# Calculated values of outward shift of the neighbours, density of states near the Fermi level and maximum shift of a host atom for lithium vacancies

Using VASP, we computed the outward shift of the neighbours, density of states near the Fermi level and maximum shift of a host atom of 7 lithium vacancies at the PBE level. The results are listed in the table.

| crystal | crystal structure | defect | mean outward shift of neighbours (Å) | DOS within 0.4 eV of the Fermi level (states/eV per atom) | max. shift of a host atom (Å) |
|---|---|---|---|---|---|
| LiMg | Amm2 | Li vacancy, −1.5% biaxial strain in the (10-10) plane, cell of 31 atoms | -0.009 | 0.5 | 0.063 |
| LiHg | CsCl type | Li vacancy, cell of 31 atoms | -0.068 | 0.3 | 0.068 |
| Li2CuS2 | P-4m2 | Li vacancy (site 1 of 2), −1.5% biaxial strain in the (001) plane, cell of 29 atoms | 0.034 | 0.6 | 0.084 |
| LiNbSO | Pmm2 | Li vacancy, cell of 31 atoms | 0.093 | 0.4 | 0.094 |
| LiAl2Ni | Heusler | Li vacancy, cell of 31 atoms | -0.108 | 0.3 | 0.108 |
| Li3Mg2 | C2/m | Li vacancy (next to 10 Li and 4 Mg), cell of 34 atoms | -0.049 | 0.5 | 0.289 |
| LiMgSb | half-Heusler | Li vacancy, cell of 47 atoms | -0.253 | 0.2 | 0.588 |

Values of the density of states near the Fermi level span the interval between 0.2 states/eV per atom, found for the Li vacancy in LiMgSb, and 0.6 states/eV per atom, found for the Li vacancy in Li2CuS2. In general, the outward shift of the neighbours increases with the density of states near the Fermi level, so that a higher density of states near the Fermi level mostly goes along with a larger outward shift of the neighbours. For the Li vacancy in LiMg and the Li vacancy in LiNbSO the trend is reversed: the Li vacancy in LiMg has the higher density of states near the Fermi level of the two (0.5 states/eV per atom against 0.4 states/eV per atom), while its outward shift of the neighbours is smaller (-0.009 Å against 0.093 Å).